The table lists mean nearest-neighbour distance, minimum direct gap and density for 8 crystals that contain aluminium, calculated with PW91 in ABINIT. Unlike the other columns, mean atomic mass needs no calculation beyond the formula.

| crystal | structure | mean nearest-neighbour distance (Å) | mean atomic mass (u) | minimum direct gap (eV) | density (g/cm³) |
|---|---|---|---|---|---|
| AlIn2N3 | Immm | 2.1832 | 49.8 | 1.0 | 7.14 |
| GaAlP2 | P-4m2 | 2.3823 | 39.7 | 1.7 | 3.16 |
| Al2GaInN4 | P3m1 | 1.9481 | 36.8 | 1.1 | 5.01 |
| Al3AsP2 | P3m1 | 2.3990 | 36.3 | 2.4 | 2.78 |
| Al4AsP3 | Amm2 | 2.3945 | 34.5 | 1.5 | 2.67 |
| YAl2GaN4 | P3m1 | 1.9630 | 33.6 | 2.2 | 4.39 |
| NbAlO4 | P-4m2 | 1.9100 | 30.6 | 2.2 | 5.06 |
| ScAl2GaN4 | P3m1 | 1.9429 | 28.1 | 2.8 | 3.93 |

AlIn2N3 has the highest density in the table, 7.14 g/cm³, and Al4AsP3 the lowest, 2.67 g/cm³. Where the mean nearest-neighbour distance is larger, the density is usually lower. AlIn2N3 does not fit this trend. Its mean nearest-neighbour distance is larger than that of ScAl2GaN4 (2.1832 Å against 1.9429 Å), yet its density is higher (7.14 g/cm³ against 3.93 g/cm³). Split by whether they contain phosphorus, the crystals give mean density values of 2.87 g/cm³ (3 crystals) and 5.11 g/cm³ (the rest).